In this section I turn to 12 films with (001) faces. Their minimum direct gap and ionisation energy, as listed below, come from calculations with HSE06@PBE that I carried out in GPAW 26.7.0. The geometries come from an earlier relaxation with r2SCAN.

```
crystal       crystal structure             film  minimum direct gap (eV)  ionisation energy (eV)
Pb2TeSe(001)               C2/m            7.3 Å                    0.758                   4.410
Sr2PdO3(001)               Immm            6.4 Å                    2.141                   4.170
Si(001)                 diamond  8.2 Å, H-capped                    2.154                   5.509
Na3SbS4(001)              I-43m           17.8 Å                    3.102                   6.897
BaTeO3(001)              P2_1/m           13.5 Å                    3.929                   6.061
MgInBr3(001)               Pnma            7.6 Å                    3.997                   6.614
CsBaI3(001)                Pnma           10.1 Å                    4.672                   6.177
NaReO4(001)              I4_1/a            8.7 Å                    5.229                   9.251
SiGeO4(001)                P2/c            9.3 Å                    5.346                   8.715
NaBiF6(001)               Fm-3m            4.3 Å                    5.593                  11.657
ZrGeO4(001)              I4_1/a            5.3 Å                    5.712                   8.674
MgF2(001)                  Pa-3            4.9 Å                    8.074                  10.128
```

The ionisation energy ranges from 4.170 eV for Sr2PdO3(001) to 11.657 eV for NaBiF6(001). I find that minimum direct gap and ionisation energy tend to rise together: where the minimum direct gap is larger, the ionisation energy is usually higher as well. I note an exception in CsBaI3(001) and Na3SbS4(001). Although CsBaI3(001) has a larger minimum direct gap (4.672 eV) than Na3SbS4(001) (3.102 eV), its ionisation energy of 6.177 eV is lower than the 6.897 eV found for Na3SbS4(001). I find another exception in ZrGeO4(001) and NaReO4(001). With a minimum direct gap of 5.712 eV, ZrGeO4(001) exceeds NaReO4(001) (5.229 eV), but the ionisation energy of ZrGeO4(001), 8.674 eV, is lower than the 9.251 eV found for NaReO4(001). Averaged over the 3 crystals that contain sodium, the ionisation energy is 9.268 eV. For the remaining crystals the mean is 6.718 eV.